# Crystals of two elements: densities of states near the Fermi level

Using r2SCAN as implemented in Quantum ESPRESSO, the densities of states near the Fermi level were calculated for 13 crystals of two elements. The results are shown below. The atomic positions and cell shapes come from an earlier relaxation with PBE. Unlike the other columns, the mean atomic mass comes straight from the formula and not from the calculations.

| crystal | structure | DOS within 0.2 eV of the Fermi level (states/eV per atom) | mean atomic mass (u) |
|---|---|---|---|
| TaAl3 | I4/mmm | 0.14 | 65.5 |
| ZnPt | P4/mmm | 0.21 | 130.2 |
| LiAg2 | CdI2 type | 0.28 | 74.2 |
| CoSi2 | fluorite | 0.33 | 38.4 |
| TiSi2 | Fddd | 0.34 | 34.7 |
| HfH2 | fluorite | 0.41 | 60.2 |
| ZrH2 | fluorite | 0.44 | 31.1 |
| HfSi | Cmmm | 0.44 | 103.3 |
| TiH2 | fluorite | 0.55 | 16.6 |
| VAl | P4/mmm | 0.63 | 39.0 |
| ScIr2 | cubic Laves | 0.63 | 143.1 |
| Co3Ir | Pmm2 | 0.81 | 92.3 |
| TaV | P2_1/m | 1.48 | 115.9 |

The density of states near the Fermi level ranges from 0.14 states/eV per atom for TaAl3 up to 1.48 states/eV per atom for TaV. Comparing the mean atomic mass and the density of states near the Fermi level column, we find no clear trend between them. The density of states near the Fermi level decreases steadily down the group: TiH2 0.55 states/eV per atom, ZrH2 0.44 states/eV per atom, HfH2 0.41 states/eV per atom.